For this table I ran ABINIT with PBEsol on 11 point defects in crystals that contain aluminium and took their maximum shift of a host atom and outward shift of the neighbours from the output.

| crystal | crystal structure | defect | max. shift of a host atom (Å) | mean outward shift of neighbours (Å) |
|---|---|---|---|---|
| AlB2P3 | P3m1 | P-on-B antisite (site 2 of 2), cell of 24 atoms | 0.2 | 0.213 |
| AlN | wurtzite | N vacancy, cell of 35 atoms | 0.0 | -0.027 |
| YAl2 | cubic Laves | Y vacancy, cell of 23 atoms | 0.2 | 0.004 |
| TiAlIrRu | P4mm | Ru-on-Ir antisite, cell of 32 atoms | 0.0 | -0.008 |
| Al2PN | R3m | N-on-P antisite, cell of 28 atoms | 0.4 | -0.305 |
| Al2BP3 | P3m1 | B vacancy, cell of 23 atoms | 0.8 | 0.273 |
| YAl2GaN4 | P-42m | Y vacancy, cell of 31 atoms | 0.1 | 0.003 |
| AlAgTe2 | R-3m | Te-on-Ag antisite, cell of 28 atoms | 0.1 | 0.089 |
| AlH3 | Pnnm | H vacancy (site 2 of 4), cell of 47 atoms | 0.2 | 0.007 |
| LiAl | I4_1/amd | Al vacancy, −0.75% biaxial strain in the (001) plane, cell of 31 atoms | 0.4 | -0.204 |
| MgAlB4 | Immm | Al vacancy, cell of 23 atoms | 0.0 | 0.013 |

In this table, maximum shift of a host atom does not follow outward shift of the neighbours in any consistent direction. The B vacancy in Al2BP3 comes out on top in outward shift of the neighbours at 0.273 Å, while the N-on-P antisite in Al2PN sits at the bottom with -0.305 Å.